Below are densities of states near the Fermi level of 7 crystals that contain silicon. We calculated them with FLEUR MaX-R8.1 at the LDA level. Before these calculations, all structures had been relaxed with PBE. The mean atomic mass follows directly from each formula.

```json
[
  {"crystal": "Ti3WSi4 (Pm)", "DOS within 0.2 eV of the Fermi level (states/eV per atom)": 0.594, "mean atomic mass (u)": 55},
  {"crystal": "Ni2Ir2SiGe (P-6m2)", "DOS within 0.2 eV of the Fermi level (states/eV per atom)": 0.512, "mean atomic mass (u)": 100},
  {"crystal": "HfNiRuSi2 (I-4m2)", "DOS within 0.2 eV of the Fermi level (states/eV per atom)": 0.481, "mean atomic mass (u)": 79},
  {"crystal": "Ta2VSi6 (C222)", "DOS within 0.2 eV of the Fermi level (states/eV per atom)": 0.404, "mean atomic mass (u)": 65},
  {"crystal": "CoSi2 (fluorite)", "DOS within 0.2 eV of the Fermi level (states/eV per atom)": 0.354, "mean atomic mass (u)": 38},
  {"crystal": "CoNi3Si4 (Pm)", "DOS within 0.2 eV of the Fermi level (states/eV per atom)": 0.292, "mean atomic mass (u)": 43},
  {"crystal": "TiSi2 (Cmcm)", "DOS within 0.2 eV of the Fermi level (states/eV per atom)": 0.273, "mean atomic mass (u)": 35}
]
```

The density of states near the Fermi level ranges from 0.273 states/eV per atom for TiSi2 to 0.594 states/eV per atom for Ti3WSi4. The mean atomic mass tends to follow the density of states near the Fermi level. Higher values of one mostly come with higher values of the other. Ti3WSi4 breaks the pattern when set beside HfNiRuSi2. Its density of states near the Fermi level is higher (0.594 states/eV per atom against 0.481 states/eV per atom). Its mean atomic mass, however, is lower (55 u against 79 u).